Crystals of space group F-43m that contain iridium: elastic constant C44, lattice parameter a and maximum zone-centre phonon frequency without LO shift

We calculated elastic constant C44, lattice parameter a and maximum zone-centre phonon frequency without LO shift for 9 crystals of space group F-43m that contain iridium with PET-OMAD-S, using UPET 0.3.1, and put the results in the table below.

| crystal | C44 (GPa) | a (Å) | max. phonon at Γ, no LO shift (cm⁻¹) |
|---|---|---|---|
| HfTlIrRu | 113 | 6.4490 | 178 |
| HfInIrRu | 116 | 6.3980 | 197 |
| HfAlIrRu | 113 | 6.2207 | 286 |
| Li2CdIr | 46 | 6.2199 | 373 |
| TiAlAgIr | 79 | 6.2032 | 283 |
| TiAlIrRu | 125 | 6.0358 | 324 |
| TiAlCuIr | 96 | 6.0354 | 303 |
| Li2GaIr | 70 | 5.9164 | 434 |
| Li2ZnIr | 65 | 5.9112 | 425 |

- The range of lattice parameter a runs from 5.9112 Å for Li2ZnIr up to 6.4490 Å for HfTlIrRu.
- Crystals with a larger lattice parameter a mostly have a lower maximum zone-centre phonon frequency without LO shift.
- It doesn't hold for Li2CdIr compared with TiAlCuIr. Its lattice parameter a is larger (6.2199 Å against 6.0354 Å), yet its maximum zone-centre phonon frequency without LO shift, at 373 cm⁻¹, is higher than that of TiAlCuIr, at 303 cm⁻¹.
- Of the crystals listed, 3 contain hafnium. Their lattice parameter a averages 6.3559 Å, against 6.0537 Å for the remaining ones.